Calculated lattice parameter a, formation energy and density of states near the Fermi level for crystals of space group P3m1 that contain carbon

Listed below are 12 crystals of space group P3m1 that contain carbon. Their lattice parameter a, formation energy and density of states near the Fermi level were calculated in SIESTA 5.4.2 with vdW-DF-cx. The mean atomic mass is not a calculated result. It follows from the formula.

```
crystal,a (Å),formation energy (eV/atom),DOS within 0.2 eV of the Fermi level (states/eV per atom),mean atomic mass (u)
GePb4C3,3.910,1.2987,0.3,117.18
Zr2Mo3Sn2C3,3.350,0.4788,0.7,74.38
ZrMoCN,3.034,-0.7021,0.7,53.30
Mo3Sn2Pb2C3,3.398,0.4797,0.5,97.57
TaWC,3.082,-0.4111,0.3,125.60
TiMo3CN3,2.862,-1.0287,0.3,48.72
GeSn4C3,3.728,0.7972,0.2,72.94
GePb4C,3.617,0.5789,0.4,152.24
GeSn4C,4.197,0.5238,0.2,93.25
Si4GeC,3.651,0.3584,0.1,32.83
Mo3Ge2Sn2C3,3.343,0.4932,0.5,70.66
Si4GeC3,3.056,0.0533,0.2,27.63
```

GeSn4C tops the table in lattice parameter a with 4.197 Å, and TiMo3CN3 comes last with 2.862 Å. Lattice parameter a and formation energy tend to rise together in this table. For Si4GeC the lattice parameter a is larger than for Mo3Ge2Sn2C3 (3.651 Å, 3.343 Å), but the formation energy is lower (0.3584 eV/atom, 0.4932 eV/atom).